This table collects calculated volume per atom and formation energy for 15 crystals that contain tantalum, obtained with r2SCAN in VASP. Unlike the other columns, the mean atomic mass is not calculated but taken from the formula.

| crystal | volume per atom (Å³) | mean atomic mass (u) | formation energy (eV/atom) |
|---|---|---|---|
| HfTaZnPt (P4mm) | 17.1 | 155.0 | -0.3661 |
| Ta5Mo3 (R32) | 17.5 | 149.1 | 0.0114 |
| TiTa5Ru6 (P2/m) | 15.6 | 129.9 | -0.4755 |
| Ta7Co6 (R-3m) | 14.1 | 124.6 | -0.1547 |
| Ta3NbC2 (P3m1) | 13.9 | 110.0 | -0.6997 |
| TaN (zinc blende) | 13.3 | 97.5 | -0.8424 |
| Ta3Mo3C2N (P3) | 13.0 | 96.5 | -0.5284 |
| Ta5NbC6 (P-3m1) | 11.2 | 89.1 | -0.7199 |
| Ta2MoN3 (R32) | 10.6 | 83.3 | -1.0519 |
| LuHf2TaO8 (I-4) | 11.3 | 70.1 | -3.6770 |
| TaNb3N4 (C2) | 10.9 | 64.5 | -1.3411 |
| TaNb5C6 (Amm2) | 11.6 | 59.8 | -0.2677 |
| Ta2Nb2V3N7 (C2/m) | 10.0 | 57.0 | -1.1445 |
| TaFeO4 (Cmcm) | 13.0 | 50.1 | -2.3258 |
| TaVO4 (Pmmm) | 11.1 | 49.3 | -2.8354 |

In general, the mean atomic mass is higher where the volume per atom is larger. TaFeO4 has a larger volume per atom than Ta2MoN3, 13.0 Å³ against 10.6 Å³. Its mean atomic mass is nevertheless lower, 50.1 u against 83.3 u. The mean volume per atom is 11.5 Å³ for the 5 crystals that contain niobium and 13.7 Å³ for the others.

These results do not establish that every crystal listed can be synthesised. Some of the crystals are known only from calculations.